The following table contains calculated values: the maximum atomic spin moment and formation energy of 7 crystals that contain platinum, obtained with PBE in VASP.

```
crystal,max. spin moment of an atom (μB),formation energy (eV/atom)
Ti7Ni6Pt15 (P-3m1),0.0,-0.752
Ta3VCu3Pt9 (P-6m2),2.2,-0.436
VPdPt2 (P2_1/m),0.6,-0.405
Fe3Ni2Pt (Cmmm),2.8,-0.130
MnFe4Pd2Pt (Pmmm),3.5,-0.011
Fe3Ni3Pt (R3m),2.8,0.009
Fe5Ni3Pt2 (R-3m),2.9,0.027
```

Fe5Ni3Pt2 shows the highest formation energy in the table (0.027 eV/atom), while the lowest belongs to Ti7Ni6Pt15 (-0.752 eV/atom). On the whole, the crystals with the larger maximum atomic spin moment are also those with the higher formation energy. Ta3VCu3Pt9 and VPdPt2 form an exception: with maximum atomic spin moment values of 2.2 μB and 0.6 μB, the formation energy of Ta3VCu3Pt9 (-0.436 eV/atom) is lower than that of VPdPt2 (-0.405 eV/atom). For the 4 crystals that contain iron, the formation energy averages -0.026 eV/atom, against -0.531 eV/atom for the other crystals.